Each of the 8 films with (11-20) faces in the table was calculated with LAK in VASP 6.6.1, and the columns give the band gap, electron affinity and ionisation energy that came out. We did not relax the structures with the same method. They had been relaxed with PBE before these calculations.

| crystal | crystal structure | film | band gap (eV) | electron affinity (eV) | ionisation energy (eV) |
|---|---|---|---|---|---|
| LaBiS3(11-20) | P3m1 | 4.6 Å | 2.0 | 3.789 | 5.8 |
| Al2SbP(11-20) | R3m | 8.3 Å | 1.4 | 3.979 | 5.3 |
| B2SbAs(11-20) | P3m1 | 3.6 Å | 1.2 | 4.174 | 5.4 |
| MgSiN2(11-20) | P3m1 | 9.3 Å | 2.2 | 2.771 | 4.9 |
| GaAlP2(11-20) | R3m | 5.8 Å | 1.0 | 4.914 | 5.9 |
| InN(11-20) | wurtzite | 9.0 Å | 0.7 | 4.909 | 5.6 |
| K4ZnP2(11-20) | R-3m | 14.1 Å | 0.7 | 2.178 | 2.9 |
| Al2BiAs(11-20) | P3m1 | 12.8 Å | 1.0 | 3.516 | 4.5 |

If you compare two crystals from the table, the one with the larger electron affinity usually also has the higher ionisation energy. An example that breaks the trend is B2SbAs(11-20), which has a larger electron affinity than LaBiS3(11-20) (4.174 eV and 3.789 eV) but an ionisation energy that is lower (5.4 eV and 5.8 eV). The highest ionisation energy belongs to GaAlP2(11-20) (5.9 eV), the lowest ionisation energy to K4ZnP2(11-20) (2.9 eV).